Listed are 11 crystals of the CsCl type with their density, mean nearest-neighbour distance and maximum zone-centre phonon frequency without LO shift, all calculated with LDA as implemented in VASP 6.6.1.

| crystal | density (g/cm³) | mean nearest-neighbour distance (Å) | max. phonon at Γ, no LO shift (cm⁻¹) |
|---|---|---|---|
| IrSi | 13.9 | 2.57 | 190.71 |
| CoRh | 11.2 | 2.49 | 231.93 |
| ZnPd | 10.7 | 2.59 | 206.91 |
| YTl | 9.7 | 3.20 | 105.53 |
| SrHg | 8.3 | 3.34 | 95.72 |
| CaHg | 8.1 | 3.17 | 141.41 |
| MgPd | 7.2 | 2.69 | 257.44 |
| CoSi | 7.1 | 2.37 | 286.01 |
| FeSi | 6.9 | 2.35 | 332.72 |
| LaBe | 5.7 | 3.04 | 313.17 |
| LaMg | 4.7 | 3.34 | 207.83 |

A higher maximum zone-centre phonon frequency without LO shift generally goes with a smaller mean nearest-neighbour distance across these crystals. LaBe and IrSi go against this tendency: LaBe has the higher maximum zone-centre phonon frequency without LO shift (313.17 cm⁻¹ against 190.71 cm⁻¹), yet its mean nearest-neighbour distance is larger (3.04 Å against 2.57 Å). The maximum zone-centre phonon frequency without LO shift barely separates ZnPd (206.91 cm⁻¹) from LaMg (207.83 cm⁻¹). The mean nearest-neighbour distance does: 2.59 Å against 3.34 Å.